Table of minimum direct gaps, calculated with G0W0@PBEsol in VASP 6.6.1, covering 10 crystals that contain aluminium. Structures were relaxed beforehand with PBEsol. The mean atomic mass is not a calculated result but follows from the formula.

| crystal | structure | mean atomic mass (u) | minimum direct gap (eV) |
|---|---|---|---|
| VAlO4 | P-42_1m | 24 | 2.2 |
| AlGa2InO6 | R3 | 38 | 4.7 |
| Al3InP4 | P-4m2 | 40 | 2.2 |
| Al3InP4 | P-43m | 40 | 2.3 |
| ScAlIn2N4 | P3m1 | 45 | 1.7 |
| Al4Sb3As | P3m1 | 69 | 0.9 |
| Al2SbP | P-4m2 | 52 | 1.2 |
| Al2InSb2As | P3m1 | 81 | 0.8 |
| AlGaPN | Pmc2_1 | 35 | 1.2 |
| AlH3 | R-3c | 8 | 4.6 |

The mean atomic mass broadly runs against the minimum direct gap: a larger minimum direct gap usually comes with a lower mean atomic mass. Compare Al3InP4 (P-4m2) with AlGaPN: Al3InP4 (P-4m2) has the larger minimum direct gap (2.2 eV against 1.2 eV) but the higher mean atomic mass (40 u against 35 u). AlGa2InO6 has the largest minimum direct gap, at 4.7 eV. Al2InSb2As has the smallest, at 0.8 eV. Mean minimum direct gap: 1.0 eV for the 3 crystals that contain antimony, 2.7 eV for the rest. These calculations do not show whether all of these crystals can be made. Some exist only on paper.